Calculated maximum zone-centre phonon frequency without LO shift, minimum direct gap and effective hole mass of crystals that contain silicon

The table below collects the maximum zone-centre phonon frequency without LO shift, minimum direct gap and effective hole mass for 9 crystals that contain silicon. Every value comes from a PBE calculation carried out in the unnamed plane-wave code.

| crystal | structure | max. phonon at Γ, no LO shift (cm⁻¹) | minimum direct gap (eV) | hole mass (mₑ) |
|---|---|---|---|---|
| Sc2Si2O7 | C2/m | 1111.36 | 4.50 | 3.296 |
| MgHfSi2O7 | C2 | 1105.54 | 4.86 | 2.593 |
| Si4SnC5 | P3m1 | 903.69 | 2.22 | 0.604 |
| Si2GeSnO8 | Cmmm | 835.06 | 2.20 | 1.388 |
| TiSiO4 | P-42_1m | 834.41 | 1.62 | 2.012 |
| TiSiC2 | Cm | 827.05 | 1.01 | 0.872 |
| Zr2TiSiO8 | Cmmm | 786.81 | 1.63 | 1.980 |
| Si5GeC4 | I-4 | 751.24 | 1.05 | 0.637 |
| Zr2HfSiO8 | Pmm2 | 704.50 | 1.64 | 1.478 |

The maximum zone-centre phonon frequency without LO shift ranges from 704.50 cm⁻¹ for Zr2HfSiO8 up to 1111.36 cm⁻¹ for Sc2Si2O7. Looking at the maximum zone-centre phonon frequency without LO shift and the minimum direct gap side by side, the two tend to increase together: a higher maximum zone-centre phonon frequency without LO shift mostly comes with a larger minimum direct gap. Set against Zr2HfSiO8, TiSiC2 breaks the pattern: with 827.05 cm⁻¹ its maximum zone-centre phonon frequency without LO shift is higher than the 704.50 cm⁻¹ of Zr2HfSiO8, but with 1.01 eV its minimum direct gap is smaller than the 1.64 eV of Zr2HfSiO8. Calculations of this kind do not show whether all of these crystals can actually be made, and some of them exist only on paper.